Results for crystals of space group R-3m: lattice parameters b

This table gives computed lattice parameters b for 8 crystals of space group R-3m. The calculations used MACE-MPA-0 as implemented in MACE. Unlike the other columns, the mean atomic mass comes from the formula.

| crystal | b (Å) | mean atomic mass (u) |
|---|---|---|
| GaInTe2 | 4.31 | 110 |
| YAgO2 | 3.56 | 57 |
| GaAgTe2 | 4.13 | 108 |
| MgNiO2 | 3.02 | 29 |
| MgZnO2 | 3.04 | 30 |
| NaYO2 | 3.43 | 36 |
| GaCuTe2 | 4.04 | 97 |
| LiLaO2 | 3.77 | 44 |

A higher mean atomic mass usually goes with a larger lattice parameter b in this set. The trend does not hold for YAgO2 and LiLaO2. YAgO2 has a mean atomic mass of 57 u, which is higher than the 44 u of LiLaO2. Its lattice parameter b of 3.56 Å is still smaller than the 3.77 Å of LiLaO2. The 3 crystals that contain tellurium have a mean lattice parameter b of 4.16 Å. The remaining crystals average 3.36 Å.